### Crystals that contain cobalt: degree of spin polarisation near the Fermi level, net spin moment per atom and density of states near the Fermi level

For 11 crystals that contain cobalt, the degree of spin polarisation near the Fermi level, net spin moment per atom and density of states near the Fermi level were calculated with RPBE using SIESTA. The results are given in the table. Structural relaxation was carried out beforehand with PBEsol.

```
crystal             degree of spin polarisation (%)  net moment per atom (μB)  DOS within 0.2 eV of the Fermi level (states/eV per atom)
Fe5Co4Ni (P4/mmm)                              67.9                     2.159                                                      0.846
Fe5Co4Ni (Cmmm)                                68.9                     2.147                                                      0.880
Fe2CoPd (Pmmm)                                 71.3                     1.896                                                      0.977
Co4Rh (I4/m)                                   66.8                     1.519                                                      1.154
CoNiPd (P3m1)                                  72.7                     0.935                                                      1.188
CoNiCu (P3m1)                                  67.5                     0.727                                                      1.040
ScInCo6N2 (P4/mmm)                             26.5                     0.566                                                      0.552
Co3PdB2 (Fmm2)                                 57.8                     0.533                                                      1.148
FeCoNi2B2 (Fmm2)                               38.0                     0.519                                                      0.881
CoNiRu2 (P2/m)                                 10.8                     0.395                                                      1.238
AlCoRh (P3m1)                                  39.4                     0.372                                                      0.892
```

- Among the listed crystals, the net spin moment per atom is largest for Fe5Co4Ni (P4/mmm) (2.159 μB) and smallest for AlCoRh (0.372 μB).
- With some exceptions, the crystals with a higher degree of spin polarisation near the Fermi level are also those with a larger net spin moment per atom.
- Although the degree of spin polarisation near the Fermi level of CoNiPd (72.7 %) is higher than that of Fe5Co4Ni (P4/mmm) (67.9 %), the net spin moment per atom of CoNiPd (0.935 μB) is smaller than that of Fe5Co4Ni (P4/mmm) (2.159 μB).
- AlCoRh and ScInCo6N2 also depart from the trend. AlCoRh has the higher degree of spin polarisation near the Fermi level (39.4 % against 26.5 %) but the smaller net spin moment per atom (0.372 μB against 0.566 μB).
- With degree of spin polarisation near the Fermi level values of 71.3 % and 72.7 %, Fe2CoPd and CoNiPd are nearly identical in this respect, yet their net spin moment per atom values, 1.896 μB and 0.935 μB, differ clearly.
- The 4 crystals that contain iron have a mean net spin moment per atom of 1.680 μB, compared with 0.721 μB for the others.